Using the unnamed code with HSE06, we obtained the ionisation energy, surface energy and band gap of 10 films that contain silicon, listed in the table below.

```
crystal         crystal structure    film  ionisation energy (eV)  surface energy (J/m²)  band gap (eV)
SiO2(001)                  rutile   9.4 Å                     7.9                  2.864           4.52
CdSiN2(010)                Pna2_1  10.0 Å                     6.2                  1.831           2.61
MgSiO3(110)                  Cmcm   7.7 Å                     7.0                  1.672           4.50
CdSiP2(110)                 I-42d  14.0 Å                     5.9                  0.776           1.82
CdAg2SiS4(100)              I-42m  11.0 Å                     6.7                  0.635           2.01
Sr3SiO(001)                  Pnma  14.1 Å                     1.9                  0.600           0.42
Cu2SiS3(110)               Cmc2_1  10.9 Å                     6.0                  0.392           2.54
SrCu2SiS4(100)              I-42m   6.1 Å                     5.7                  0.337           2.55
Ag2SiSe3(010)              Cmc2_1  10.8 Å                     6.0                  0.195           2.08
Ag2SiTe3(010)              Cmc2_1  11.4 Å                     5.5                  0.176           1.50
```

In most pairs of crystals, the one with the higher ionisation energy also has the higher surface energy. Ag2SiSe3(010) and Sr3SiO(001) go against this tendency. Ag2SiSe3(010) has the higher ionisation energy (6.0 eV against 1.9 eV), yet its surface energy, 0.195 J/m², is lower than that of Sr3SiO(001), 0.600 J/m².

No crystal in the table exceeds the surface energy of SiO2(001), and none falls below that of Ag2SiTe3(010). The mean surface energy is 1.712 J/m² for the 3 crystals that contain oxygen and 0.620 J/m² for the remaining ones.